## Table of volume per atom, static permittivity, band gap and effective hole mass for crystals that contain indium

Listed here are volume per atom, static permittivity, band gap and effective hole mass for 12 crystals that contain indium. The values were obtained from calculations with PBEsol in Quantum ESPRESSO 7.5. With PBEsol, band gaps are usually obtained smaller than measured.

```
crystal,volume per atom (Å³),static relative permittivity,band gap (eV),hole mass (mₑ)
LiInSe2 (Pna2_1),25.86,8.8,1.646,0.586
ScInN2 (I-42d),14.76,12.3,1.832,1.618
Sc2AlInN4 (Cm),10.82,41.3,1.275,0.529
Sc2AlInN4 (P3m1),13.45,12.8,1.724,0.616
Sc2Al3InN6 (P-3m1),9.96,29.8,1.165,0.648
ScInN2 (Pmmn),11.83,42.2,1.725,0.559
Al3InN4 (Pm),11.60,9.7,2.065,0.688
ZnIn2S4 (I-4),23.34,9.9,1.507,0.383
YAl2InN4 (P3m1),13.43,11.9,1.297,0.475
ZnAlInSe4 (I-4),24.83,10.6,1.438,0.302
ScAl2InN4 (P2/m),10.07,32.1,1.843,0.539
AlGa2InP4 (P-4m2),21.42,12.6,1.335,0.226
```

Where the volume per atom is larger, the static permittivity is usually lower. An exception is seen for AlGa2InP4 and Al3InN4: AlGa2InP4 has the larger volume per atom of the two (21.42 Å³ against 11.60 Å³), yet its static permittivity is higher (12.6 against 9.7).

Another exception is found for ScInN2 (Pmmn) and Sc2Al3InN6. Although ScInN2 (Pmmn) has the larger volume per atom (11.83 Å³ against 9.96 Å³), its static permittivity of 42.2 is higher than that of Sc2Al3InN6 (29.8). ScInN2 (Pmmn) shows the highest static permittivity of the table and LiInSe2 the lowest.